Each row is one of 18 crystals of space group Cmcm. The columns give density and mean nearest-neighbour distance. Every value was calculated with PET-OMat-S, using UPET.

| crystal | density (g/cm³) | mean nearest-neighbour distance (Å) |
|---|---|---|
| K4As3 | 2.64 | 3.0258 |
| NaLiCrO4 | 2.66 | 1.8137 |
| K2CuP | 2.68 | 2.7964 |
| Ca3SnH2 | 3.01 | 2.4241 |
| CaAg | 4.49 | 3.0462 |
| Ge3Sn | 5.17 | 2.5371 |
| Na2PtAs2 | 5.67 | 2.7508 |
| La3NbO7 | 6.14 | 2.1793 |
| Al3NiCuRh | 6.38 | 2.4824 |
| NiC | 7.11 | 1.6959 |
| ZrCu | 7.34 | 2.6671 |
| Ni3SiGe | 7.34 | 2.3340 |
| Fe2CoNi | 8.32 | 2.4275 |
| ThZn4Co | 8.62 | 2.5891 |
| HfAl | 8.96 | 2.7606 |
| Th3In5 | 9.39 | 3.1352 |
| Hf3AlN | 11.40 | 2.3678 |
| ThAu | 13.62 | 3.0050 |

No crystal here exceeds Th3In5 in mean nearest-neighbour distance, at 3.1352 Å. None falls below NiC, at 1.6959 Å. No clear trend links the density to the mean nearest-neighbour distance here. Compare K4As3 and NaLiCrO4. Their densities are 2.64 g/cm³ and 2.66 g/cm³, nearly equal. Their mean nearest-neighbour distances are 3.0258 Å and 1.8137 Å, clearly apart.